**Calculated lattice parameter b, Fermi velocity and mean nearest-neighbour distance of crystals of space group Cmmm that contain silicon**

Calculations with PBE in GPAW were carried out for 11 crystals of space group Cmmm that contain silicon. The table gives the resulting lattice parameter b, Fermi velocity and mean nearest-neighbour distance.

```
crystal  b (Å)  mean Fermi velocity (×10⁵ m/s)  mean nearest-neighbour distance (Å)
ZrSi      4.83                           4.291                               2.7413
HfSi      4.82                           4.976                               2.7204
ZrHfSi2   4.82                           4.367                               2.7281
HfTaSi2   4.74                           5.238                               2.6412
TaSi      4.70                           8.186                               2.6001
TiTaSi2   4.57                           4.622                               2.5808
WSi       4.56                           7.811                               2.5553
HfTiSi2   4.53                           3.901                               2.6453
NbVSi2    4.49                           4.911                               2.5116
VMoSi2    4.44                           4.729                               2.4894
TiVSi2    4.27                           3.314                               2.5271
```

The highest Fermi velocity in the table belongs to TaSi (8.186 ×10⁵ m/s), the lowest to TiVSi2 (3.314 ×10⁵ m/s). Sorting the crystals by lattice parameter b does not bring out any consistent trend in the Fermi velocity.